Calculated minimum direct gap and density of crystals of two elements

The following table gathers 10 crystals of two elements. For each of them, the minimum direct gap and density were obtained by calculation with vdW-DF-C09 in SIESTA.

```
crystal  structure  minimum direct gap (eV)  density (g/cm³)
Na2O         Pn-3m                     0.68            1.628
InS       P6_3/mmc                     0.72            4.656
Ga2O3       P3_121                     1.37            4.791
PbO         P4/nmm                     1.90            9.281
TiO2        P2_1/c                     2.21            4.623
CsH      CsCl type                     2.74            4.288
ZrO2      fluorite                     3.72            6.253
HfO2        Pca2_1                     4.51           10.597
CaCl2         Pnnm                     5.33            2.300
MgF2        rutile                     6.84            3.112
```

The highest density in the table belongs to HfO2 (10.597 g/cm³), the lowest to Na2O (1.628 g/cm³). For the crystals at hand, the minimum direct gap does not follow the density in any recognisable way.